# Table of calculated outward shift of the neighbours, density of states near the Fermi level and defect formation energy: point defects in crystals that contain niobium

The table reports outward shift of the neighbours, density of states near the Fermi level and defect formation energy for 17 point defects in crystals that contain niobium. These values were not measured but calculated, with PBEsol in the unnamed code.

```
crystal     crystal structure                                                            defect  mean outward shift of neighbours (Å)  DOS within 0.4 eV of the Fermi level (states/eV per atom)  defect formation energy (eV)
Ta2NbC3                 P-3m1                        C vacancy (next to 6 Ta), cell of 23 atoms                                 0.026                                                      0.361                          0.72
TaNbP2                     Cm                         P vacancy (site 6 of 6), cell of 35 atoms                                 0.003                                                      0.311                          4.51
TaNbAsP                  Imm2                               As-on-Ta antisite, cell of 36 atoms                                 0.039                                                      0.327                          3.95
NbMoN2                  P-6m2                                       N vacancy, cell of 47 atoms                                -0.041                                                      0.426                          0.66
TiNbCo4                 F-43m                                      Nb vacancy, cell of 23 atoms                                -0.053                                                      1.442                          2.80
Nb2AlC               P6_3/mmc                                      Nb vacancy, cell of 31 atoms                                -0.009                                                      0.393                          4.32
TiTaNb2C4                P2/m                 Ta-on-Nb antisite (site 2 of 2), cell of 32 atoms                                -0.013                                                      0.328                         -0.14
NbAl6W                 P4/mmm  Nb-on-Al antisite (next to 8 Al, 2 Nb and 2 W), cell of 32 atoms                                 0.005                                                      0.407                          1.09
Nb6BC3                   Amm2                        Nb vacancy (site 4 of 4), cell of 29 atoms                                 0.093                                                      0.409                          3.53
Ti3NbSi4                 Pmmm              Ti vacancy (next to 8 Si and 4 Ti), cell of 31 atoms                                -0.047                                                      0.614                          1.87
Nb2Co9W                   R3m                        Nb vacancy (site 2 of 2), cell of 35 atoms                                -0.089                                                      1.107                          4.90
Nb15In                  Pm-3m                        Nb vacancy (site 4 of 4), cell of 31 atoms                                -0.026                                                      1.092                          2.74
TiNbB4                 P6/mmm                               Nb-on-Ti antisite, cell of 54 atoms                                 0.024                                                      0.255                          1.10
TaNbC2                   R-3m                                      Nb vacancy, cell of 27 atoms                                 0.029                                                      0.281                          4.48
Nb10Si6C                P-31m                                      Si vacancy, cell of 33 atoms                                -0.024                                                      0.500                          3.71
TaNb3VN5                 P3m1                        Nb vacancy (site 3 of 3), cell of 39 atoms                                 0.070                                                      0.263                          4.02
ZrTa2Nb3N6                 Cm               N vacancy (next to 3 Nb and 3 Ta), cell of 35 atoms                                -0.008                                                      0.319                          2.89
```

An inverse relation between density of states near the Fermi level and outward shift of the neighbours is seen: the crystals with a higher density of states near the Fermi level mostly show a smaller outward shift of the neighbours. One deviation is seen for the Nb vacancy in Nb6BC3 compared with the P vacancy in TaNbP2: the density of states near the Fermi level is higher for the Nb vacancy in Nb6BC3 (0.409 states/eV per atom) than for the P vacancy in TaNbP2 (0.311 states/eV per atom), whereas the outward shift of the neighbours of the Nb vacancy in Nb6BC3 (0.093 Å) is larger than that of the P vacancy in TaNbP2 (0.003 Å). A mean density of states near the Fermi level of 0.313 states/eV per atom is obtained for the 7 crystals that contain tantalum, and one of 0.664 states/eV per atom for the rest. For the Nb-on-Al antisite in NbAl6W and the Nb vacancy in Nb6BC3, the density of states near the Fermi level is almost identical (0.407 states/eV per atom against 0.409 states/eV per atom), whereas the outward shift of the neighbours differs clearly (0.005 Å against 0.093 Å).

The defect energies are stated for neutral defects, with atoms exchanged with the pure elements.